For 11 crystals of two elements, the volume per atom and shear modulus were obtained from PET-OMat-S calculations carried out with UPET, and the results are collected in the following table.

| crystal | structure | volume per atom (Å³) | shear modulus (GPa) |
|---|---|---|---|
| ZrRu3 | Cu3Au type | 15.549 | 79.8 |
| Pt5B4 | P6_3/mmc | 11.847 | 36.9 |
| Si5Sn3 | Cmm2 | 25.664 | 36.0 |
| NiSe | P4_2/mmc | 18.799 | 16.9 |
| Ni7Pd | C2/m | 11.404 | 84.8 |
| ZrMo2 | cubic Laves | 18.387 | 55.4 |
| CrPt5 | Cmmm | 15.069 | 78.5 |
| LaSi6 | Cmcm | 18.744 | 40.6 |
| BaSi2 | P4_332 | 25.879 | 22.9 |
| FeNi2 | P2/m | 11.077 | 84.7 |
| Ti7Nb2 | P-6m2 | 17.486 | 42.3 |

Among the crystals in the table, Ni7Pd has the highest shear modulus, at 84.8 GPa, while NiSe has the lowest, at 16.9 GPa. As a rule, those crystals whose volume per atom is larger have a shear modulus that is lower. An exception is ZrMo2 compared with Pt5B4. Its volume per atom is larger: 18.387 Å³ versus 11.847 Å³. Its shear modulus is higher: 55.4 GPa versus 36.9 GPa. A mean shear modulus of 33.2 GPa is found for the 3 entries that contain silicon, against 59.9 GPa for the rest of the table.